Reading a table of mean nearest-neighbour distance, density and band gap for crystals of three elements

Each row of the table is one of 15 crystals of three elements, and the columns give the mean nearest-neighbour distance, density and band gap. These values were obtained by calculation with PBE+D4 in CP2K.

```
crystal          structure  mean nearest-neighbour distance (Å)  density (g/cm³)  band gap (eV)
KMgF3     cubic perovskite                                 2.20             2.98          6.873
CsSrF3    cubic perovskite                                 2.62             4.08          6.197
NaLi3Cl4             Pm-3m                                 2.64             2.09          5.816
LiICl2                R-3m                                 2.33             2.70          1.530
Zn4S3O               P-43m                                 2.16             4.43          1.079
Zn2TeSe              P-4m2                                 2.53             5.44          0.980
Zn2CdSe3             I-4m2                                 2.49             5.39          0.894
Bi3SbTe6                Cm                                 3.08             7.51          0.153
Zn4Te3O              P-43m                                 2.30             5.80          0.000
CuBiO2                P4mm                                 2.13             8.92          0.000
Li2MgAg3             P-3m1                                 2.73             6.09          0.000
Hg2PBr                 R3m                                 2.59             7.07          0.000
CuHgBr2              P-4m2                                 2.83             6.83          0.000
Cd4Cu7Ag              Amm2                                 2.60             9.19          0.000
Hg4TeSe3             P-43m                                 2.71             7.76          0.000
```

Sort the rows by density and the band gap mostly drops as you go, so a higher density usually means a smaller band gap. Not every pair follows this rule. Bi3SbTe6 has a higher density than Zn4Te3O (7.51 g/cm³ against 5.80 g/cm³), yet its band gap is larger: 0.153 eV against 0.000 eV. The highest density belongs to Cd4Cu7Ag (9.19 g/cm³), the lowest to NaLi3Cl4 (2.09 g/cm³).